Below are 16 crystals that contain rhodium. Their net spin moment per atom and volume per atom come from calculations with PBEsol, run in VASP 6.6.1.

```
crystal        structure  net moment per atom (μB)  volume per atom (Å³)
Fe2CoRh             Cmmm                       2.1                 11.96
Mn2CoRh          Heusler                       2.0                 12.28
FeCoPtRh            Pmmm                       1.3                 12.74
Co2RhIr             P2/m                       1.2                 12.73
Co2NiRh             Cmmm                       1.1                 11.34
MnNiRhSn           F-43m                       1.1                 14.23
GdIn5Rh           P4/mmm                       1.0                 22.39
FePd2Rh          Heusler                       0.9                 13.93
Ni4Rh               Immm                       0.7                 11.14
NiCuRh              P3m1                       0.3                 11.98
AlCoCuRh           F-43m                       0.3                 12.08
Zn2RhRu          Heusler                       0.2                 13.24
Ti4CoNiRh2        P4/mmm                       0.1                 13.74
Al6Co2NiPtRh2       Imm2                       0.1                 12.54
Al4CoNi2Rh        P4/mmm                       0.1                 12.03
Ba3VRhO7            I4mm                       0.0                 13.94
```

We find no clear trend connecting net spin moment per atom and volume per atom for these crystals. It helps to look at a subset. Among the crystals, 3 contain iron. Their mean net spin moment per atom is 1.4 μB, against 0.6 μB for the remaining ones.